Calculated band gaps of crystals that contain aluminium

The band gaps of 9 crystals that contain aluminium are shown below. They were computed with VASP at the HSEsol level. The geometries come from an earlier relaxation with HSE06. Unlike the other values, the mean atomic mass follows directly from the formula.

```
crystal     structure  band gap (eV)  mean atomic mass (u)
AlN          wurtzite          5.575                    20
ZnAlNO         Pca2_1          3.561                    31
NbAlO4       P2_12_12          3.791                    31
InAlN2         Pna2_1          2.770                    42
Sr2TaAlO6       Fm-3m          5.112                    48
AlBiO3             Cm          3.188                    57
Al4Sb2AsP          Cm          1.418                    57
Al2CuAuSe4        I-4          1.672                    79
Al2CuAgTe4      I-42m          1.399                    92
```

Crystals with a larger band gap mostly have a lower mean atomic mass. Sr2TaAlO6 goes against this tendency when set beside ZnAlNO. Its band gap is larger (5.112 eV against 3.561 eV). Its mean atomic mass is higher (48 u against 31 u).

The band gap of Al4Sb2AsP and Al2CuAgTe4 is nearly the same (1.418 eV and 1.399 eV). Their mean atomic mass values, 57 u and 92 u, are clearly apart. The 4 crystals that contain oxygen have a mean band gap of 3.913 eV. The others have a mean of 2.567 eV.